## Crystals of two elements: degree of spin polarisation near the Fermi level and density of states near the Fermi level

Calculations with PBEsol, run in FLEUR MaX-R8.1, supply the degree of spin polarisation near the Fermi level and density of states near the Fermi level of the 9 crystals of two elements in the table. A prior relaxation with PBE supplies the crystal structures for these calculations.

```
crystal              degree of spin polarisation (%)  DOS within 0.2 eV of the Fermi level (states/eV per atom)
FeCo9 (P-6m2)                                  59.86                                                        0.9
FeNi5 (P-3m1)                                  73.74                                                        1.4
CoF3 (R-3c)                                    63.98                                                        1.1
FeNi2 (cubic Laves)                            71.25                                                        1.3
MnPt3 (Cu3Au type)                             24.66                                                        0.8
FePt2 (I4/mmm)                                 28.66                                                        0.7
MnZn3 (Cu3Au type)                             27.92                                                        0.6
Fe2Co3 (I4/mmm)                                59.51                                                        0.7
NiPt (P3m1)                                    64.17                                                        1.6
```

The table shows a tendency for the density of states near the Fermi level to increase along with the degree of spin polarisation near the Fermi level. One exception involves FePt2 and MnPt3. Although FePt2 has the higher degree of spin polarisation near the Fermi level, with 28.66 % against 24.66 %, its density of states near the Fermi level of 0.7 states/eV per atom is lower than that of MnPt3, 0.8 states/eV per atom. Of the crystals in the table, 3 contain nickel. Their mean degree of spin polarisation near the Fermi level is 69.72 %, against 44.10 % for the remainder.